VASP 6.6.1 was used to compute the change in volume per atom and distance to the site's neighbours of 10 bismuth-doped crystals with r2SCAN. The table collects the results.

```
crystal,crystal structure,defect,change in volume (%),mean distance to neighbours (Å)
Ge3N4,P6_3/m,"Bi-doped, cell of 28 atoms",4.069,2.1433
Ba2HfTiO6,Fm-3m,"Bi-doped, cell of 40 atoms",3.949,2.1484
Si,C2/m,"Bi-doped, cell of 32 atoms",2.490,2.6843
Si4Ge7Sn,P3m1,"Bi-doped, cell of 36 atoms",2.315,2.7776
Zr3SiO8,Cmmm,"Bi-doped, cell of 24 atoms",2.166,2.2289
SiGeSn,P3m1,"Bi-doped, cell of 36 atoms",2.060,2.7593
SiSn,R3m,"Bi-doped, cell of 30 atoms",1.585,2.7930
La2SnS5,Pbam,"Bi-doped, cell of 32 atoms",1.092,2.7663
Cd3TeS2,P3m1,"Bi-doped, −3% biaxial strain in the (0001) plane, cell of 24 atoms",0.902,2.8136
Au2Pb,cubic Laves,"Bi-doped, cell of 24 atoms",0.000,3.3671
```

In most cases, the crystal with the larger change in volume per atom has the smaller distance to the site's neighbours. Not every crystal fits. Bi-doped Si4Ge7Sn has a larger change in volume per atom than Bi-doped SiGeSn, 2.315 % against 2.060 %. Yet its distance to the site's neighbours is larger, 2.7776 Å against 2.7593 Å. The change in volume per atom ranges from 0.000 % for Bi-doped Au2Pb up to 4.069 % for Bi-doped Ge3N4.